**Crystals of two elements: elastic constant C44, density of states near the Fermi level and Poisson's ratio**

For 9 crystals of two elements, the elastic constant C44, density of states near the Fermi level and Poisson's ratio were calculated with WC using GPAW, and the results are collected below.

```
crystal	C44 (GPa)	DOS within 0.2 eV of the Fermi level (states/eV per atom)	Poisson's ratio
LaZn (CsCl type)	38	1.011	0.2879
ZnAg (CsCl type)	64	0.243	0.3931
PtSe (rock salt)	10	0.515	0.3997
LiMg (CsCl type)	29	0.417	0.2326
LiPb (CsCl type)	18	0.342	0.3238
ZrZn3 (Cu3Au type)	77	0.655	0.2977
YZn (CsCl type)	47	1.138	0.2787
TaGe (rock salt)	28	0.625	0.3260
VZn3 (Cu3Au type)	97	0.475	0.2675
```

Sorting the crystals by density of states near the Fermi level does not bring any clear order into the Poisson's ratio. YZn has the highest density of states near the Fermi level in the table, at 1.138 states/eV per atom, and ZnAg the lowest, at 0.243 states/eV per atom.